Table of maximum zone-centre phonon frequency without LO shift and Debye temperature for crystals of space group C2/m

Here are 10 crystals of space group C2/m with their maximum zone-centre phonon frequency without LO shift and Debye temperature. The values come from CHGNet 0.3.0 calculations run in the chgnet package.

| crystal | max. phonon at Γ, no LO shift (cm⁻¹) | elastic Debye temperature (K) |
|---|---|---|
| Li2TiCoO4 | 518 | 413.48 |
| Mn4ZnO8 | 505 | 337.94 |
| ZrTi2NbO8 | 592 | 514.44 |
| Na2MnFeF6 | 348 | 295.14 |
| HfTi2NbO8 | 615 | 481.48 |
| HfV3O8 | 668 | 506.58 |
| Ti2NbVO8 | 740 | 551.68 |
| Ti2TaNbO8 | 561 | 408.66 |
| Na2FeCoF6 | 397 | 224.41 |
| Na2CoSnO4 | 503 | 322.88 |

- Crystals with a higher Debye temperature mostly have a higher maximum zone-centre phonon frequency without LO shift as well, though not in every case.
- This does not hold for Li2TiCoO4 and Ti2TaNbO8, though: the Debye temperature of Li2TiCoO4 is higher (413.48 K compared with 408.66 K), yet its maximum zone-centre phonon frequency without LO shift is lower than that of Ti2TaNbO8 (518 cm⁻¹ compared with 561 cm⁻¹).
- The highest Debye temperature belongs to Ti2NbVO8 (551.68 K), the lowest to Na2FeCoF6 (224.41 K).
- Averaged over the 3 crystals that contain sodium, the Debye temperature is 280.81 K. For the rest it is 459.18 K.